The table lists maximum atomic spin moments for 13 crystals of space group P2/c, calculated with r2SCAN in VASP 6.6.1. The geometries are those relaxed beforehand with PBE+U. Unlike the other values, the mean atomic mass follows directly from the formula. The calculations say nothing about whether all these crystals can be made, and some of them are known only on paper.

| crystal | max. spin moment of an atom (μB) | mean atomic mass (u) |
|---|---|---|
| K2V2OF10 | 0.0 | 25.7 |
| Rb2V2OF10 | 0.0 | 31.9 |
| Cs2V2OF10 | 0.0 | 38.2 |
| CsTiV2O7 | 0.5 | 35.9 |
| Ca2VNi3O8 | 1.6 | 31.1 |
| Li2VTlO4 | 1.6 | 41.6 |
| VCrAg2O4 | 2.9 | 47.8 |
| Li2MnCoO4 | 2.9 | 24.0 |
| Na2MnCoO4 | 3.0 | 28.0 |
| Mn3CoCu2O8 | 3.8 | 34.2 |
| K2VMnF8 | 3.8 | 28.0 |
| FeNiCu2O4 | 4.0 | 38.2 |
| MnWO4 | 4.5 | 50.5 |

Of the crystals listed, 8 contain vanadium. Their mean maximum atomic spin moment is 1.3 μB, that of the others 3.6 μB. Sorted by maximum atomic spin moment, the crystals show no clear pattern in mean atomic mass.